# Change in volume per atom and distance to the site's neighbours of point defects in crystals that contain nickel

Listed are 9 point defects in crystals that contain nickel with their change in volume per atom and distance to the site's neighbours, as calculated with CHGNet 0.3.0 in the chgnet package.

```
crystal	crystal structure	defect	change in volume (%)	mean distance to neighbours (Å)
Ni2Ge	Pnma	12.5% Si	-0.9	2.452
Li2InNi	F-43m	12.5% Co	-0.3	2.675
Ta2NiO6	P4_2/mnm	12.5% Cr	-0.1	2.047
Fe3Co4Ni5	Amm2	Cu-doped, cell of 24 atoms	0.4	2.518
Mn2Ni5Pt	P4/mmm	10% Cu	0.8	2.549
FeNi3	Cu3Au type	11.1% Ti	0.8	2.524
Ni3Pd	Cu3Au type	4.17% Au	2.2	2.655
ThNi2P2	P4/nmm	25% Ba	2.8	3.195
Al4Ni3	C2/m	16.7% Pd	3.2	2.711
```

The distance to the site's neighbours and the change in volume per atom largely follow each other: a larger distance to the site's neighbours usually comes with a larger change in volume per atom. Against this tendency, Li2InNi with 12.5% Co has a larger distance to the site's neighbours than FeNi3 with 11.1% Ti (2.675 Å against 2.524 Å) and still a smaller change in volume per atom (−0.3 % against 0.8 %). The largest change in volume per atom is found for Al4Ni3 with 16.7% Pd and the smallest change in volume per atom for Ni2Ge with 12.5% Si, at 3.2 % and −0.9 %. Li2InNi with 12.5% Co and Ni3Pd with 4.17% Au have nearly the same distance to the site's neighbours (2.675 Å and 2.655 Å) but clearly different change in volume per atom (−0.3 % and 2.2 %).